Computed lattice parameter a and phonon-limited electron mobility at 300 K of crystals with the rock-salt structure

What you see in the table are the lattice parameter a and phonon-limited electron mobility at 300 K of 11 crystals with the rock-salt structure, calculated with PBEsol using Quantum ESPRESSO. The mobility also draws on other calculations: HSE06 bands from VASP, and GGA electron–phonon couplings from Quantum ESPRESSO.

```
crystal  a (Å)  electron mobility at 300 K (cm²/(V s))
MgSe     5.450                                   147.6
CaSe     5.867                                    74.6
MgS      5.180                                   140.4
CdS      5.405                                   200.3
BaTe     6.949                                    55.5
SrS      5.968                                    55.8
SrTe     6.605                                    71.0
MgTe     5.907                                   223.5
CaTe     6.292                                    93.8
SrSe     6.195                                    52.7
CaS      5.632                                    80.1
```

Of all the crystals here, MgTe has the highest phonon-limited electron mobility at 300 K, at 223.5 cm²/(V s), and SrSe has the lowest, at 52.7 cm²/(V s). Roughly speaking, the crystals with the higher phonon-limited electron mobility at 300 K are the ones with the smaller lattice parameter a, though there are exceptions.

Not every pair fits. For MgTe the phonon-limited electron mobility at 300 K is 223.5 cm²/(V s) and for MgS it is 140.4 cm²/(V s), so MgTe is ahead there. Its lattice parameter a, however, is larger: 5.907 Å for MgTe, 5.180 Å for MgS. Averaged over the 3 crystals that contain magnesium, the phonon-limited electron mobility at 300 K is 170.5 cm²/(V s). Over the remaining crystals it is 85.5 cm²/(V s).